## Calculated Fermi velocity and density of states near the Fermi level of crystals that contain germanium

For 9 crystals that contain germanium, the table gives the Fermi velocity and density of states near the Fermi level. These are calculated values, obtained with WC in FLEUR MaX-R8.1. We did not relax the structures with the same method: that step had already been done with r2SCAN. Unlike the other columns, the mean atomic mass needs no calculation of this kind, since the formula alone fixes it.

```
crystal     structure  mean atomic mass (u)  mean Fermi velocity (×10⁵ m/s)  DOS within 0.2 eV of the Fermi level (states/eV per atom)
SiGe        NiAs type                 50.36                          11.680                                                      0.344
GeSn             P2/c                 95.67                          10.712                                                      0.435
GaGe      zinc blende                 71.18                           7.663                                                      0.579
InGe      zinc blende                 93.72                           6.907                                                      0.675
CoGe2        fluorite                 68.06                           6.093                                                      0.454
ZrTaSiGe         Pmmm                 93.22                           5.843                                                      0.504
Hf2SiGe          C2/m                114.42                           5.066                                                      0.422
Zr2SiGe          C2/m                 70.79                           3.780                                                      0.441
Ti2SiGe          C2/m                 49.11                           3.345                                                      0.562
```

The Fermi velocity is highest for SiGe, at 11.680 ×10⁵ m/s, and lowest for Ti2SiGe, at 3.345 ×10⁵ m/s. Knowing the density of states near the Fermi level of a crystal in this table tells us little about its Fermi velocity. A clear trend appears in Ti2SiGe 3.345 ×10⁵ m/s, Zr2SiGe 3.780 ×10⁵ m/s, Hf2SiGe 5.066 ×10⁵ m/s: as one element moves down its group, the Fermi velocity goes up at each step.